# Results for crystals of 5 elements: elastic constant C12, Debye temperature and Poisson's ratio

Using MACE with MACE-MPA-0, we computed the elastic constant C12, Debye temperature and Poisson's ratio of 13 crystals of 5 elements. The table gives the values.

```
crystal                 C12 (GPa)  elastic Debye temperature (K)  Poisson's ratio
YMn6Si2Ge2Sn2 (P6/mmm)         63                         438.64             0.23
BaSrCa2Sb2O (I4mm)             31                         263.32             0.24
BaSr2CaSb2O (I4mm)             22                         227.81             0.24
KBaZrNbO6 (F-43m)              82                         559.62             0.26
Mg4SiGeSn2O12 (R3)            120                         685.04             0.26
Ba2LaVCu2O8 (P4/mmm)          106                         411.31             0.27
Al2Ga3InP3N3 (P31m)            53                         422.41             0.28
MgHfZnSiO6 (R3)               126                         506.85             0.30
LiTiSnBiO6 (R3)                93                         407.99             0.30
Ba3Zn3As2TeO14 (P321)          50                         320.44             0.32
HfTiAlCuO6 (R3)               164                         482.62             0.33
InCuGeSnO6 (R3)               132                         391.78             0.33
LaNbSiGeO8 (I-4m2)             54                         389.72             0.38
```

Crystals with a higher elastic constant C12 mostly had a higher Debye temperature as well, though not in every case. The trend did not hold for InCuGeSnO6 and KBaZrNbO6: InCuGeSnO6 had the higher elastic constant C12 (132 GPa, against 82 GPa for KBaZrNbO6), but its Debye temperature, 391.78 K, was lower than that of KBaZrNbO6, 559.62 K. The highest Debye temperature in the table was found for Mg4SiGeSn2O12, at 685.04 K. The lowest Debye temperature was that of BaSr2CaSb2O, at 227.81 K. Averaged over the 4 crystals that contain silicon, the Debye temperature was 505.06 K. For the remaining crystals the mean was 387.48 K.